Crystals of two elements: calculated density of states near the Fermi level, volume per atom and product of resistivity and mean free path

The density of states near the Fermi level, volume per atom and product of resistivity and mean free path shown here for 12 crystals of two elements were not measured but calculated, with PBE as implemented in VASP 6.6.1. The column for the mean atomic mass was determined by the formula of each compound, not by the calculations.

| crystal | DOS within 0.2 eV of the Fermi level (states/eV per atom) | mean atomic mass (u) | volume per atom (Å³) | resistivity × mean free path (×10⁻¹⁶ Ω m²) |
|---|---|---|---|---|
| CaPb3 (Cu3Au type) | 0.384 | 165.42 | 30.62 | 20.671 |
| LuPb2 (I4/mmm) | 0.878 | 196.46 | 28.86 | 8.611 |
| AuHg (NiAs type) | 0.240 | 198.78 | 23.98 | 15.789 |
| AuSn (NiAs type) | 0.334 | 157.84 | 23.87 | 11.317 |
| TaAs (P-62m) | 0.384 | 127.94 | 20.28 | 26.697 |
| LiMg (P4/mmm) | 0.412 | 15.62 | 20.18 | 9.857 |
| TaRe (P4/nmm) | 0.667 | 183.58 | 16.46 | 10.844 |
| TiGa3 (I4/mmm) | 0.379 | 64.26 | 15.93 | 14.603 |
| PdPt (P-3m1) | 2.090 | 150.75 | 15.52 | 4.469 |
| V3S2 (R32) | 1.227 | 43.39 | 14.37 | 14.018 |
| NbNi3 (I4/mmm) | 0.437 | 67.25 | 12.38 | 13.649 |
| Co3Ir (Cu3Au type) | 1.498 | 92.25 | 11.90 | 4.831 |

The product of resistivity and mean free path was largest for TaAs, at 26.697 ×10⁻¹⁶ Ω m², and smallest for PdPt, at 4.469 ×10⁻¹⁶ Ω m². The product of resistivity and mean free path and the density of states near the Fermi level tended to move in opposite directions: where the product of resistivity and mean free path was larger, the density of states near the Fermi level was usually lower. This did not hold for V3S2 and LiMg. The product of resistivity and mean free path of V3S2, 14.018 ×10⁻¹⁶ Ω m², exceeded that of LiMg, 9.857 ×10⁻¹⁶ Ω m², but the density of states near the Fermi level of V3S2 was higher, at 1.227 states/eV per atom against 0.412 states/eV per atom. CaPb3 and AuSn also departed from the tendency: the product of resistivity and mean free path of CaPb3 was larger (20.671 ×10⁻¹⁶ Ω m² compared with 11.317 ×10⁻¹⁶ Ω m²), but its density of states near the Fermi level (0.384 states/eV per atom) was higher than the density of states near the Fermi level of AuSn (0.334 states/eV per atom).